Computed elastic constant C44 and formation energy for crystals that contain selenium

The table lists the calculated elastic constant C44 and formation energy of 8 crystals that contain selenium, obtained with vdW-DF-C09 in SIESTA.

| crystal | structure | C44 (GPa) | formation energy (eV/atom) |
|---|---|---|---|
| CsKCdSe2 | P-4m2 | 4.00 | -0.758 |
| Al2TeSe | R3m | 6.33 | -0.513 |
| CaSn3Se4 | Pm-3m | 17.85 | -0.962 |
| CdSe | zinc blende | 19.74 | -0.529 |
| AlGaSe5 | I-4 | 20.22 | -0.498 |
| PdSe2 | Pa-3 | 26.84 | -0.255 |
| AlPSe4 | I-4 | 30.05 | -0.361 |
| PtSe2 | CdI2 type | 36.12 | -0.297 |

The crystals with a higher elastic constant C44 mostly also have a higher formation energy. Against this tendency, CaSn3Se4 has a higher elastic constant C44 than CsKCdSe2 (17.85 GPa and 4.00 GPa) and still a lower formation energy (-0.962 eV/atom and -0.758 eV/atom). Among these crystals, PtSe2 has the highest elastic constant C44, at 36.12 GPa, and CsKCdSe2 the lowest elastic constant C44, at 4.00 GPa.